### Change in volume per atom, distance to the site's neighbours and density of states near the Fermi level across point defects in crystals that contain palladium

For 14 point defects in crystals that contain palladium, we calculated the change in volume per atom, distance to the site's neighbours and density of states near the Fermi level. The calculations used PBEsol and were carried out in the unnamed code.

| crystal | crystal structure | defect | change in volume (%) | mean distance to neighbours (Å) | DOS within 0.4 eV of the Fermi level (states/eV per atom) |
|---|---|---|---|---|---|
| PdSe2 | Pa-3 | Cu-doped, cell of 24 atoms | −0.7 | 2.55 | 0.56 |
| Ni2Pd2SiGe3 | Pm | 25% Mn, +3% biaxial strain in the (001) plane | 0.9 | 2.65 | 0.39 |
| MnFePdSi | F-43m | 25% Pt | 0.3 | 2.53 | 0.48 |
| AlPd | CsCl type | Ga-doped, cell of 32 atoms | 0.1 | 2.65 | 0.34 |
| CeMgPd | P-62m | 11.1% Sr | 1.2 | 3.28 | 2.78 |
| ScInPdPt | F-43m | Tl-doped, cell of 32 atoms | 0.4 | 2.86 | 0.49 |
| LaPd2Sb2 | P4/nmm | 12.5% Ge | −1.7 | 2.48 | 0.44 |
| CuPd | CsCl type | Co-doped, cell of 32 atoms | −0.7 | 2.52 | 0.91 |
| Sr2InPd2 | C2/c | 12.5% Pb | 0.3 | 2.81 | 0.47 |
| Ti3Pd5 | P4/mmm | Zr-doped, cell of 32 atoms | 1.2 | 2.95 | 0.74 |
| NiPd | C2/m | 5.56% Ag | 1.4 | 2.67 | 1.43 |
| NiCuPd4Sn2 | Pmmm | Zn-doped, cell of 32 atoms | 1.1 | 2.74 | 0.44 |
| Pd5GeSn | P4/mmm | Mg-doped, cell of 28 atoms | −0.6 | 2.81 | 0.26 |
| PdPt3Si4 | Pm | Al-doped, cell of 32 atoms | 0.2 | 2.62 | 0.23 |

Of all the crystals here, NiPd with 5.56% Ag has the largest change in volume per atom, at 1.4 %. LaPd2Sb2 with 12.5% Ge has the smallest, at −1.7 %. As a rule, the change in volume per atom is larger where the distance to the site's neighbours is larger. The tendency does not hold for Tl-doped ScInPdPt and NiPd with 5.56% Ag. Of the two, Tl-doped ScInPdPt has the larger distance to the site's neighbours, at 2.86 Å compared with 2.67 Å. But its change in volume per atom of 0.4 % is smaller than the 1.4 % of NiPd with 5.56% Ag. The distance to the site's neighbours barely separates Ga-doped AlPd (2.65 Å) from NiPd with 5.56% Ag (2.67 Å). The change in volume per atom does, at 0.1 % and 1.4 %. Crystals that contain nickel number 3 here. They have a mean change in volume per atom of 1.1 %, while the others have one of 0.0 %.